The density of states near the Fermi level and work function shown below were computed for 9 films with (010) faces that contain silicon using r2SCAN in GPAW 26.7.0. The structures used here had previously been relaxed with PBE.

```
crystal	crystal structure	film	DOS within 0.2 eV of the Fermi level (states/eV per atom)	work function (eV)
PtSi(010)	–	7 Å, Pt at the surface	0.354	4.94
PdPtSi2(010)	–	7 Å, Pd at the surface	0.370	4.78
TiIrSi2(010)	Pmc2_1	14.0 Å	0.568	4.75
SiGeC(010)	C2/m	6.9 Å	0.234	4.55
WMo3Si8(010)	Immm	3.9 Å	1.069	4.53
WMoSi4(010)	P2_1/m	6.8 Å	0.589	4.25
Co2CuAuSi4(010)	–	12 Å, Au at the surface	0.482	4.22
TiVSi4(010)	P2/c	16.9 Å	0.597	3.82
TiSi(010)	Cmmm	12.5 Å	0.619	3.56
```

A higher density of states near the Fermi level generally goes along with a smaller work function in this set. Among the departures from this tendency is PdPtSi2(010). Its density of states near the Fermi level of 0.370 states/eV per atom exceeds the 0.234 states/eV per atom of SiGeC(010), whereas its work function (4.78 eV) is larger than the 4.55 eV found for SiGeC(010). Likewise, WMo3Si8(010) has a higher density of states near the Fermi level than Co2CuAuSi4(010) (1.069 states/eV per atom and 0.482 states/eV per atom, respectively), but the work function of WMo3Si8(010) is larger: 4.53 eV, compared with 4.22 eV for Co2CuAuSi4(010).